Films with (110) faces, surface energy and mean nearest-neighbour distance

This table holds calculated surface energy and mean nearest-neighbour distance for 15 films with (110) faces. The method was rigid-ion Morse, and the program was LAMMPS 22 Jul 2025.

\begin{tabular}{lrrrr}
\hline
crystal & crystal structure & film & surface energy (J/m²) & mean nearest-neighbour distance (Å) \\
\hline
Mg4ZnO5(110) & C2/m & 8.5 Å & 2.31 & 1.995 \\
ZrSiO4(110) & I4\_1/amd & 4.6 Å & 2.25 & 1.704 \\
ZrO2(110) & P2\_1/c & 3.6 Å & 2.19 & 2.066 \\
NiO(110) & rock salt & 4.5 Å & 2.10 & 2.049 \\
MgO(110) & rock salt & 18.0 Å & 2.02 & 2.091 \\
GeSnO4(110) & I4\_1md & 9.4 Å & 1.96 & 1.841 \\
GeO2(110) & rutile & 12.5 Å & 1.90 & 1.831 \\
SnO2(110) & rutile & 6.7 Å & 1.83 & 1.982 \\
Zn2GeO4(110) & I-42d & 10.1 Å & 1.32 & 1.773 \\
ZnO(110) & zinc blende & 6.4 Å & 1.29 & 1.913 \\
MgZnO2(110) & P4/mmm & 6.3 Å & 1.05 & 2.093 \\
Li2SiO3(110) & Cmc2\_1 & 4.7 Å & 1.00 & 1.695 \\
BaO(110) & rock salt & 9.9 Å & 1.00 & 2.714 \\
Li2GeO3(110) & Cmc2\_1 & 14.3 Å & 0.87 & 1.779 \\
ZrTiO4(110) & Pmc2\_1 & 7.2 Å & 0.82 & 1.886 \\
\hline
\end{tabular}

The highest surface energy is that of Mg4ZnO5(110), at 2.31 J/m², and the lowest is that of ZrTiO4(110), at 0.82 J/m². Knowing the surface energy of a crystal here says little about its mean nearest-neighbour distance.